The table below lists volume per atom and maximum atomic spin moment for 6 crystals that contain copper. All values are calculated, using PBE in the unnamed code.

| crystal | structure | volume per atom (Å³) | max. spin moment of an atom (μB) |
|---|---|---|---|
| V2MnCuO7 | C2 | 12.82 | 3.10 |
| CoCu2 | fluorite | 14.10 | 1.59 |
| CoCu6Pt | P4/mmm | 12.37 | 1.53 |
| TmCuAs2 | P4/nmm | 18.82 | 1.45 |
| MgCd2CuO4 | P3m1 | 14.32 | 0.37 |
| AlCuSb4O12 | P2/m | 11.78 | 0.17 |

AlCuSb4O12 has the smallest maximum atomic spin moment here, 0.17 μB. At the other end is V2MnCuO7, with 3.10 μB. I see no clear link between volume per atom and maximum atomic spin moment in this table. CoCu2 and MgCd2CuO4 have nearly the same volume per atom, 14.10 Å³ and 14.32 Å³. Their maximum atomic spin moments differ clearly: 1.59 μB against 0.37 μB.